Calculated volume per atom and density of 7 crystals with the fluorite structure. Method revPBE+D4, program VASP. Mean atomic mass: from the formula, not from the calculations.

```
crystal	volume per atom (Å³)	mean atomic mass (u)	density (g/cm³)
NiSi2	12.8	38.3	4.97
CdF2	13.8	50.1	6.05
SnO2	11.1	50.2	7.51
CeO2	13.3	57.4	7.14
HfO2	10.7	70.2	10.87
PbO2	12.9	79.7	10.24
PbF2	18.1	81.7	7.48
```

Where mean atomic mass is higher, density is mostly higher as well. An exception is PbF2: its mean atomic mass is higher than that of HfO2 (81.7 u against 70.2 u), yet its density is lower (7.48 g/cm³ against 10.87 g/cm³). Although its atoms are heavier, PbF2 has the lower density of the two. Its volume per atom, 18.1 Å³ compared with 10.7 Å³ for HfO2, more than offsets the extra mass. Of all entries, HfO2 has the highest density and NiSi2 the lowest density, with 10.87 g/cm³ and 4.97 g/cm³. 4 crystals contain oxygen. Their mean density is 8.94 g/cm³, that of the others 6.17 g/cm³.